## Calculated formation energy, volume per atom and density of crystals that contain silver

Calculated with WC in SIESTA, the formation energy, volume per atom and density of 9 crystals that contain silver are collected in the table below. Unlike the other columns, the mean atomic mass comes from the formula rather than from the calculations.

```
crystal       structure  formation energy (eV/atom)  volume per atom (Å³)  density (g/cm³)  mean atomic mass (u)
AgS4I            I4_1/a                      0.1771                26.769            3.753                  60.5
Ca3Ag3AsP2        P-62m                     -0.8589                19.949            5.371                  64.5
LaAgO2         P6_3/mmc                     -2.3000                19.076            6.067                  69.7
NiCu2Ag          P4/mmm                      0.1640                12.504            9.750                  73.4
Ag2AuAsS4         P-42m                      0.0423                22.414            5.703                  77.0
AlGa7Ag4           Amm2                      0.0277                19.225            6.813                  78.9
Cu7Ag2Sn2Bi        P3m1                      0.1508                15.614            9.810                  92.2
Ag3Pd        Cu3Au type                     -0.0461                16.249           10.986                 107.5
GaAgTe2           I-42d                     -0.1551                30.197            5.950                 108.2
```

Crystals with a larger volume per atom mostly have a lower density. An exception is Ag3Pd against NiCu2Ag: Ag3Pd has the larger volume per atom of the two (16.249 Å³ against 12.504 Å³), yet its density of 10.986 g/cm³ is higher than that of NiCu2Ag (9.750 g/cm³). For Ag3Pd, the mean atomic mass is 107.5 u, while for NiCu2Ag it is 73.4 u. That difference makes Ag3Pd the denser of the two despite its larger volume per atom. Of all entries, Ag3Pd shows the highest density and AgS4I the lowest, with 10.986 g/cm³ and 3.753 g/cm³ respectively.